Here are the lattice parameter a, density and density of states near the Fermi level I got for 7 crystals of space group Imm2 that contain carbon. All values were calculated in CP2K with PBE.

| crystal | a (Å) | density (g/cm³) | DOS within 0.2 eV of the Fermi level (states/eV per atom) |
|---|---|---|---|
| TaMoC2 | 2.9629 | 11.44 | 0.60 |
| Ti2VCN2 | 2.9871 | 5.47 | 0.47 |
| MoSi2C3 | 3.0473 | 4.60 | 0.46 |
| WSi2C3 | 3.0521 | 6.75 | 0.47 |
| Si4SnPbC4 | 3.1610 | 5.67 | 0.17 |
| HfSi2Ge2C | 3.1778 | 5.74 | 0.32 |
| Si7C3 | 3.3031 | 2.81 | 0.13 |

There was a general tendency for a higher density of states near the Fermi level to go with a higher density. This did not hold for Ti2VCN2 compared with HfSi2Ge2C. With a higher density of states near the Fermi level of 0.47 states/eV per atom against 0.32 states/eV per atom, Ti2VCN2 still had a lower density, 5.47 g/cm³ against 5.74 g/cm³. The lowest density belonged to Si7C3 (2.81 g/cm³) and the highest density to TaMoC2 (11.44 g/cm³). With PBE, volumes tend to come out a little larger than measured, which makes the densities slightly low.